Density, formation energy and volume per atom of crystals of three elements

We take 8 crystals of three elements and compare their density, formation energy and volume per atom, calculated with PBE using Quantum ESPRESSO 7.5. No calculation is needed for the mean atomic mass, since the formula fixes it.

| crystal | density (g/cm³) | mean atomic mass (u) | formation energy (eV/atom) | volume per atom (Å³) |
|---|---|---|---|---|
| ZrHfN2 (P-3m1) | 10.359 | 74 | -1.7090 | 11.9 |
| CrHg2O4 (I4/mmm) | 9.379 | 74 | -0.7509 | 13.1 |
| CoRuSi2 (P2_1) | 7.329 | 54 | -0.5770 | 12.2 |
| CoPd3Si8 (Cmmm) | 5.435 | 50 | -0.2552 | 15.3 |
| Cr2HF (P-4m2) | 4.803 | 31 | -0.2061 | 10.7 |
| TaNbO5 (Pmc2_1) | 4.728 | 51 | -2.7049 | 17.8 |
| BaMg2As2 (P-3m1) | 4.059 | 67 | -0.9538 | 27.5 |
| SiGeO4 (P6_3mc) | 2.368 | 27 | -2.1236 | 19.2 |

On the whole, the crystals with a larger volume per atom are the ones with a lower density. Compare CrHg2O4 and Cr2HF. The volume per atom of CrHg2O4 is larger (13.1 Å³ against 10.7 Å³), but its density is higher (9.379 g/cm³ against 4.803 g/cm³). Why is CrHg2O4 denser than Cr2HF when its atoms take up more room? Density is mean atomic mass over volume per atom. The mean atomic mass of CrHg2O4 is 74 u, against 31 u for Cr2HF, and that more than makes up for the larger volume. Looking at volume per atom, the range runs from 10.7 Å³ for Cr2HF up to 27.5 Å³ for BaMg2As2.